The table below gives the calculated net spin moment per atom and density of states near the Fermi level of 9 crystals that contain cadmium, obtained with r2SCAN in the unnamed code. Relaxation of the structures had been done with PBE ahead of these runs.

| crystal | structure | net moment per atom (μB) | DOS within 0.2 eV of the Fermi level (states/eV per atom) |
|---|---|---|---|
| Mn3CdTe4 | P-3m1 | 1.8 | 0.38 |
| MgCd2CuO4 | P3m1 | 0.1 | 0.38 |
| GdCdHgPt | F-43m | 1.8 | 0.54 |
| Eu3CdO4 | Pm-3m | 2.6 | 0.81 |
| HfCdCu2O4 | P-3m1 | 0.0 | 0.36 |
| CdCu3O4 | P3m1 | 0.4 | 0.66 |
| CdCu2SnO4 | P-3m1 | 0.1 | 0.37 |
| CrCd2FePt2 | R3m | 1.3 | 0.55 |
| CdCu2GeO4 | P-3m1 | 0.1 | 0.41 |

At the top end, Eu3CdO4 reaches a density of states near the Fermi level of 0.81 states/eV per atom, and at the bottom end HfCdCu2O4 has 0.36 states/eV per atom. Crystals with a higher density of states near the Fermi level tend to have a larger net spin moment per atom as well. Compare CdCu3O4 and Mn3CdTe4: 0.66 states/eV per atom against 0.38 states/eV per atom for the density of states near the Fermi level, but 0.4 μB against 1.8 μB for the net spin moment per atom, so the net spin moment per atom of CdCu3O4 is smaller despite its higher density of states near the Fermi level. Averaged over the 5 crystals that contain copper, the density of states near the Fermi level is 0.44 states/eV per atom. For the others it is 0.57 states/eV per atom.